I ran PBE+D3 calculations in VASP for 10 crystals that contain gallium, and the table collects the resulting volume per atom, density and minimum direct gap. The mean atomic mass is not a result of the calculations. I read it off the formula.

| crystal | volume per atom (Å³) | density (g/cm³) | mean atomic mass (u) | minimum direct gap (eV) |
|---|---|---|---|---|
| Al3Ga2InP6 (P31m) | 21.297 | 3.39 | 43.42 | 1.65 |
| GaTe (P6_3/mmc) | 31.073 | 5.27 | 98.66 | 0.45 |
| Ga3InTe4 (P3m1) | 32.399 | 5.35 | 104.30 | 0.27 |
| GaP (zinc blende) | 20.464 | 4.09 | 50.35 | 1.74 |
| GaAlP2 (Pmc2_1) | 20.516 | 3.21 | 39.66 | 1.62 |
| AgGaS2 (I-42d) | 21.263 | 4.72 | 60.43 | 1.05 |
| Ga4Te3Se (P3m1) | 29.589 | 5.20 | 92.58 | 0.32 |
| Ga2AsP (R3m) | 21.800 | 4.67 | 61.34 | 0.85 |
| Al3Ga2InN6 (P31m) | 11.638 | 4.98 | 34.94 | 2.10 |
| GaN (wurtzite) | 11.572 | 6.01 | 41.87 | 1.82 |

The largest minimum direct gap in the table belongs to Al3Ga2InN6, at 2.10 eV, and the smallest to Ga3InTe4, at 0.27 eV. I see a general tendency for the minimum direct gap to be smaller when the volume per atom is larger. It is a tendency, not a law. The tendency does not hold for Al3Ga2InP6 compared with GaAlP2. Although the volume per atom of Al3Ga2InP6 is larger (21.297 Å³ against 20.516 Å³), its minimum direct gap, 1.65 eV, is larger than the 1.62 eV of GaAlP2. If I separate the 3 crystals that contain tellurium from the others, their mean minimum direct gap comes to 0.35 eV, compared with 1.55 eV.